Listed are 13 crystals of two elements together with their minimum direct gaps. The values were calculated in Quantum ESPRESSO with PW91. The crystal structures had been relaxed with PBE before these calculations were performed. The mean atomic mass in the table is not a result of the calculations but follows directly from the chemical formula.

```json
[
  {"crystal": "HfSe2", "structure": "P4_2/nmc", "minimum direct gap (eV)": 0.254, "mean atomic mass (u)": 112.1},
  {"crystal": "CoSb3", "structure": "Im-3", "minimum direct gap (eV)": 0.153, "mean atomic mass (u)": 106.1},
  {"crystal": "Ta2O5", "structure": "I4/mmm", "minimum direct gap (eV)": 1.709, "mean atomic mass (u)": 63.1},
  {"crystal": "Rh2S3", "structure": "R-3c", "minimum direct gap (eV)": 0.649, "mean atomic mass (u)": 60.4},
  {"crystal": "NbN", "structure": "I4_1md", "minimum direct gap (eV)": 0.654, "mean atomic mass (u)": 53.5},
  {"crystal": "SrCl2", "structure": "rutile", "minimum direct gap (eV)": 5.280, "mean atomic mass (u)": 52.8},
  {"crystal": "Rh2O3", "structure": "R-3c", "minimum direct gap (eV)": 0.831, "mean atomic mass (u)": 50.8},
  {"crystal": "ZnS", "structure": "zinc blende", "minimum direct gap (eV)": 1.971, "mean atomic mass (u)": 48.7},
  {"crystal": "ZnS", "structure": "R3m", "minimum direct gap (eV)": 1.990, "mean atomic mass (u)": 48.7},
  {"crystal": "K3P", "structure": "P6_3/mmc", "minimum direct gap (eV)": 0.321, "mean atomic mass (u)": 37.1},
  {"crystal": "CaCl2", "structure": "rutile", "minimum direct gap (eV)": 5.321, "mean atomic mass (u)": 37.0},
  {"crystal": "MgCl2", "structure": "rutile", "minimum direct gap (eV)": 4.516, "mean atomic mass (u)": 31.7},
  {"crystal": "Al4C3", "structure": "R-3m", "minimum direct gap (eV)": 2.026, "mean atomic mass (u)": 20.6}
]
```

The minimum direct gap ranges from 0.153 eV for CoSb3 to 5.321 eV for CaCl2. Taken as a whole, the data suggest that a higher mean atomic mass is usually accompanied by a smaller minimum direct gap. An exception is Ta2O5 compared with K3P: its mean atomic mass is higher, 63.1 u against 37.1 u, yet its minimum direct gap, 1.709 eV, is larger than the 0.321 eV of K3P.